Results for mean nearest-neighbour distance and longitudinal speed of sound of crystals that contain manganese

The following table gives the calculated mean nearest-neighbour distance and longitudinal speed of sound of 10 crystals that contain manganese. The calculations were carried out with SevenNet-0 in SevenNet 0.13.0. The mean atomic mass is included for comparison. It is obtained from the formula rather than from the calculations.

\begin{tabular}{lrrrr}
\hline
crystal & structure & mean nearest-neighbour distance (Å) & longitudinal speed of sound (km/s) & mean atomic mass (u) \\
\hline
MnCoB & Cm & 2.090 & 6.47 & 41.6 \\
Mn2Fe3Ni4Pd & P4mm & 2.480 & 4.94 & 61.9 \\
MnCdSeS & Cm & 2.509 & 3.79 & 69.6 \\
MnNi2Pt & Pmm2 & 2.523 & 4.00 & 91.9 \\
Mn3W & Fm-3m & 2.529 & 4.85 & 87.2 \\
HfTi3Mn4 & Fmmm & 2.591 & 5.26 & 67.7 \\
MnCoSn2 & Imm2 & 2.624 & 4.26 & 87.8 \\
Mn2HgTe2Se & P3m1 & 2.685 & 3.16 & 107.4 \\
MnW3 & Fm-3m & 2.713 & 4.50 & 151.6 \\
MnCr2Sb3 & P-3m1 & 2.732 & 4.13 & 87.4 \\
\hline
\end{tabular}

As a rule, though not without exceptions, the crystals with the higher longitudinal speeds of sound are those with the lower mean atomic masses. Comparison of MnW3 with MnCdSeS shows a departure from this pattern. The longitudinal speed of sound of MnW3 is higher (4.50 km/s compared with 3.79 km/s), whereas its mean atomic mass is higher (151.6 u compared with 69.6 u).